The table covers 12 sulfur vacancies. Their outward shift of the neighbours and gap between filled and empty levels were not measured but calculated, using GFN1-xTB as implemented in tblite 0.8.0.

```
crystal     crystal structure                                                                 defect  mean outward shift of neighbours (Å)  gap between filled and empty levels (eV)
W2MoS6                      –              S vacancy (next to 2 Mo and 1 W), sheet, cell of 26 atoms                                 -0.09                                     1.110
PtS2                        –                                     S vacancy, sheet, cell of 35 atoms                                 -0.17                                     0.778
WMoSeS3                  P3m1                              S vacancy (site 3 of 6), cell of 35 atoms                                 -0.11                                     0.650
MoS2                 P6_3/mmc  S vacancy, +1.5% biaxial strain in the (0001) plane, cell of 23 atoms                                 -0.09                                     0.631
W4TeS7                   P3m1                              S vacancy (site 3 of 7), cell of 35 atoms                                 -0.10                                     0.552
W2Mo2Se5S3                 Pm                              S vacancy (site 1 of 3), cell of 23 atoms                                 -0.09                                     0.490
W3MoSeS7                 P3m1                              S vacancy (site 7 of 7), cell of 47 atoms                                 -0.08                                     0.284
W4Se3S5                    Pm                              S vacancy (site 2 of 5), cell of 23 atoms                                 -0.06                                     0.215
W3MoSe3S5                  Cm                              S vacancy (site 3 of 5), cell of 23 atoms                                 -0.06                                     0.188
WSeS                    P-3m1  S vacancy, +1.5% biaxial strain in the (0001) plane, cell of 23 atoms                                 -0.06                                     0.159
WMoSe2S2                P-6m2                                            S vacancy, cell of 23 atoms                                 -0.05                                     0.114
TiS2                    Fd-3m                                            S vacancy, cell of 23 atoms                                  0.35                                     0.000
```

The outward shift of the neighbours was largest for the S vacancy in TiS2 and smallest for the S vacancy in PtS2, with values of 0.35 Å and -0.17 Å. A larger outward shift of the neighbours tended to go with a smaller gap between filled and empty levels in this table. The S vacancy in W2MoS6 and the S vacancy in WMoSeS3 did not fit this. The outward shift of the neighbours of the S vacancy in W2MoS6 was larger (-0.09 Å against -0.11 Å), but its gap between filled and empty levels, 1.110 eV, was larger than the 0.650 eV of the S vacancy in WMoSeS3.